Listed below are 8 point defects in crystals that contain copper together with their outward shift of the neighbours and maximum shift of a host atom. These quantities were computed at the PET-OMAD-S level, and UPET was used for all calculations.

| crystal | crystal structure | defect | mean outward shift of neighbours (Å) | max. shift of a host atom (Å) |
|---|---|---|---|---|
| CuAu2 | P-3m1 | Au vacancy, cell of 26 atoms | -0.06 | 0.099 |
| Al5Cu4Ag | Cm | Cu vacancy (next to 2 Ag, 7 Al and 3 Cu), cell of 29 atoms | -0.03 | 0.104 |
| Al3Cu2 | Immm | Cu vacancy, cell of 34 atoms | -0.02 | 0.110 |
| CdCu2SiSe4 | I-4 | Cu vacancy (site 2 of 2), cell of 31 atoms | -0.13 | 0.152 |
| LaCu5 | P6/mmm | Cu vacancy (6-fold site), cell of 35 atoms | 0.00 | 0.156 |
| CuIr2S4 | spinel | Ir vacancy, cell of 27 atoms | 0.06 | 0.175 |
| CdCu3S4 | P3m1 | Cu vacancy (site 2 of 3), cell of 31 atoms | 0.15 | 0.259 |
| LiCu2P2 | I4/mmm | Cu-on-Li antisite, cell of 25 atoms | 0.01 | 0.313 |

Crystals with a larger maximum shift of a host atom tend to have a larger outward shift of the neighbours as well. This tendency does not hold for the Cu vacancy in CdCu2SiSe4 and the Cu vacancy in Al5Cu4Ag. Although the Cu vacancy in CdCu2SiSe4 has the larger maximum shift of a host atom of the two (0.152 Å against 0.104 Å), its outward shift of the neighbours, -0.13 Å, is smaller than that of the Cu vacancy in Al5Cu4Ag, -0.03 Å. Of all entries, the Cu vacancy in CdCu3S4 shows the largest outward shift of the neighbours (0.15 Å) and the Cu vacancy in CdCu2SiSe4 the smallest (-0.13 Å).